# Crystals of space group R3m: Debye temperature and elastic constant C12

Listed below are 16 crystals of space group R3m together with their Debye temperature and elastic constant C12. All values were calculated with SevenNet-l3i5 using SevenNet.

```json
[
  {"crystal": "TiTa3NbC5", "elastic Debye temperature (K)": 567.10, "C12 (GPa)": 174.89},
  {"crystal": "TiVSiC", "elastic Debye temperature (K)": 548.78, "C12 (GPa)": 121.24},
  {"crystal": "Sc2ZnO4", "elastic Debye temperature (K)": 528.40, "C12 (GPa)": 144.68},
  {"crystal": "HfTiSiC", "elastic Debye temperature (K)": 424.90, "C12 (GPa)": 106.91},
  {"crystal": "AlCoAg", "elastic Debye temperature (K)": 317.17, "C12 (GPa)": 107.13},
  {"crystal": "HfWSiC", "elastic Debye temperature (K)": 316.92, "C12 (GPa)": 113.19},
  {"crystal": "FeNiRu2Si8", "elastic Debye temperature (K)": 277.82, "C12 (GPa)": 130.70},
  {"crystal": "Al3BSb3As", "elastic Debye temperature (K)": 274.27, "C12 (GPa)": 37.01},
  {"crystal": "Zn7Se5S2", "elastic Debye temperature (K)": 260.66, "C12 (GPa)": 46.38},
  {"crystal": "Zn3Cu2O5", "elastic Debye temperature (K)": 247.04, "C12 (GPa)": 121.48},
  {"crystal": "GaIn3As2N2", "elastic Debye temperature (K)": 230.99, "C12 (GPa)": 60.16},
  {"crystal": "Mg2Zn3TeSe4", "elastic Debye temperature (K)": 226.58, "C12 (GPa)": 34.13},
  {"crystal": "Al3InSb3As", "elastic Debye temperature (K)": 211.54, "C12 (GPa)": 34.73},
  {"crystal": "BaSrIN", "elastic Debye temperature (K)": 195.83, "C12 (GPa)": 28.28},
  {"crystal": "ZnHgTeSe", "elastic Debye temperature (K)": 163.60, "C12 (GPa)": 32.01},
  {"crystal": "ZrSnSe3", "elastic Debye temperature (K)": 156.59, "C12 (GPa)": 41.36}
]
```

The highest Debye temperature in the table is found for TiTa3NbC5 (567.10 K), the lowest for ZrSnSe3 (156.59 K). Crystals with a higher elastic constant C12 tend to have a higher Debye temperature as well. This does not hold for every pair. Zn3Cu2O5 has a higher elastic constant C12 than HfTiSiC (121.48 GPa against 106.91 GPa), but a lower Debye temperature (247.04 K against 424.90 K). The tendency is also broken by GaIn3As2N2 and Al3BSb3As. With 60.16 GPa, the elastic constant C12 of GaIn3As2N2 is higher than the 37.01 GPa of Al3BSb3As, whereas its Debye temperature of 230.99 K is lower than the 274.27 K of Al3BSb3As.